### Survey of change in volume per atom and distance to the site's neighbours in point defects in crystals that contain tellurium

This table collects the change in volume per atom and distance to the site's neighbours of 9 point defects in crystals that contain tellurium. The values come from PET-MAD-S 1.6 calculations carried out in UPET.

```
crystal     crystal structure                                          defect  change in volume (%)  mean distance to neighbours (Å)
Te                     P4/mmm                                        12.5% Se                 0.332                           3.1895
ZrTe                  WC type                       S-doped, cell of 36 atoms                -1.408                           2.7740
Ge4Te3S                    Cm                                        12.5% Ga                -0.934                           2.6026
HgZnTe2                   R3m                                        12.5% In                 0.278                           2.8057
GaInTe2                I4/mcm                                           25% S                -4.915                           2.2986
InTe                   I4/mmm  12.5% P, +1% biaxial strain in the (001) plane                -2.687                           2.8735
LuTe                NiAs type                                           25% I                -0.192                           3.2463
GeSn2Te2Se                 Cm                                           25% I                 1.183                           3.2300
AlAgTe2                  R-3m                      Bi-doped, cell of 28 atoms                 0.134                           2.9349
```

The change in volume per atom and the distance to the site's neighbours broadly increase together across the table. An exception is Te with 12.5% Se. With a larger change in volume per atom than LuTe with 25% I (0.332 % and -0.192 %), it has the smaller distance to the site's neighbours (3.1895 Å and 3.2463 Å).

Ge4Te3S with 12.5% Ga and InTe with 12.5% P form a further exception. Although Ge4Te3S with 12.5% Ga has a larger change in volume per atom (-0.934 %, compared with -2.687 % for InTe with 12.5% P), its distance to the site's neighbours is smaller: 2.6026 Å, compared with 2.8735 Å. GeSn2Te2Se with 25% I shows the largest change in volume per atom of the set, 1.183 %, and GaInTe2 with 25% S the smallest, -4.915 %.